### Hafnium-doped crystals: change in volume per atom and substitution energy

The table below gives the change in volume per atom and substitution energy of 10 hafnium-doped crystals, calculated with PET-OMAD-S in UPET.

| crystal | crystal structure | defect | change in volume (%) | substitution energy (eV) |
|---|---|---|---|---|
| K2NbSbO6 | Fm-3m | Hf-doped, cell of 40 atoms | 0.9 | −1.0 |
| NbB2 | P6/mmm | Hf-doped, +1.2% biaxial strain in the (0001) plane, cell of 24 atoms | 0.2 | −0.9 |
| NbW2 | cubic Laves | Hf-doped, cell of 24 atoms | 0.6 | −0.6 |
| Ta2NbN3 | R32 | Hf-doped, cell of 24 atoms | 0.7 | −0.6 |
| TaAl3 | Cmmm | Hf-doped, cell of 36 atoms | 0.9 | −0.3 |
| Ba3N | P6_3/mcm | Hf-doped, cell of 24 atoms | −4.4 | −0.3 |
| Sc4Ir7Si6 | Im-3m | Hf-doped, cell of 34 atoms | 0.1 | 0.1 |
| YSi2 | I4_1/amd | Hf-doped, cell of 30 atoms | −1.4 | 1.2 |
| LaHg | CsCl type | Hf-doped, cell of 32 atoms | −1.9 | 1.7 |
| LaB6 | Pm-3m | Hf-doped, cell of 28 atoms | −2.4 | 2.1 |

The substitution energy and the change in volume per atom tend to move in opposite directions: crystals with a higher substitution energy mostly show a smaller change in volume per atom. An exception can be seen in Hf-doped TaAl3, whose substitution energy (−0.3 eV) is higher than that of Hf-doped NbB2 (−0.9 eV), while its change in volume per atom (0.9 %) is larger than that of Hf-doped NbB2 (0.2 %).

The defect energies are for neutral defects, with atoms exchanged with the pure elements.